Calculated mean nearest-neighbour distance and band gap of crystals that contain fluorine

The table lists the mean nearest-neighbour distance and band gap of 10 crystals that contain fluorine, as calculated with PBE in VASP.

| crystal | mean nearest-neighbour distance (Å) | band gap (eV) |
|---|---|---|
| Na2VF6 (C2/m) | 1.948 | 0.0 |
| LuAuPF (R3m) | 2.397 | 0.0 |
| FeCoF4 (Cmmm) | 2.020 | 0.0 |
| MgSc2N2F2 (F-43m) | 2.060 | 2.2 |
| Li4AgF5 (R-3m) | 2.087 | 2.2 |
| Cd3Cl4F2 (I4/mmm) | 2.369 | 2.5 |
| LaOF (R-3m) | 2.465 | 4.3 |
| PbBPF10 (P-62m) | 1.620 | 5.9 |
| ScGaF6 (R-3) | 1.933 | 6.3 |
| LuF3 (P-3m1) | 2.204 | 7.5 |

No clear relation between the mean nearest-neighbour distance and the band gap is apparent in this table.